We calculated the mean nearest-neighbour distance and formation energy of 9 crystals that contain indium with optB88-vdW, using SIESTA, and list them in the following table. The listed mean atomic mass derives from composition alone, not from the calculations.

\begin{tabular}{lrrrr}
\hline
crystal & structure & mean nearest-neighbour distance (Å) & mean atomic mass (u) & formation energy (eV/atom) \\
\hline
Al3InN4 & Cmmm & 2.0953 & 31 & -1.08 \\
AlInO3 & R32 & 1.9977 & 38 & -2.59 \\
In6AsP5 & Cm & 2.6026 & 77 & -0.22 \\
In4SbAs2P & P3m1 & 2.6850 & 95 & -0.17 \\
In2TeSe & Cm & 2.7715 & 109 & -0.43 \\
InAuO & Pma2 & 2.1372 & 109 & -0.38 \\
InSb & zinc blende & 2.8817 & 118 & -0.10 \\
La6GaIn8Ge & I4/m & 3.0494 & 118 & -0.59 \\
In5Ag4Au3 & Cm & 2.8467 & 133 & -0.04 \\
\hline
\end{tabular}

The mean atomic mass is usually higher where the mean nearest-neighbour distance is larger. The trend does not hold for In4SbAs2P and InAuO, among others: In4SbAs2P has the larger mean nearest-neighbour distance of the two (2.6850 Å against 2.1372 Å) but a lower mean atomic mass (95 u against 109 u). The mean nearest-neighbour distance of Al3InN4 (2.0953 Å) is close to that of InAuO (2.1372 Å), yet their mean atomic mass values differ clearly (31 u and 109 u).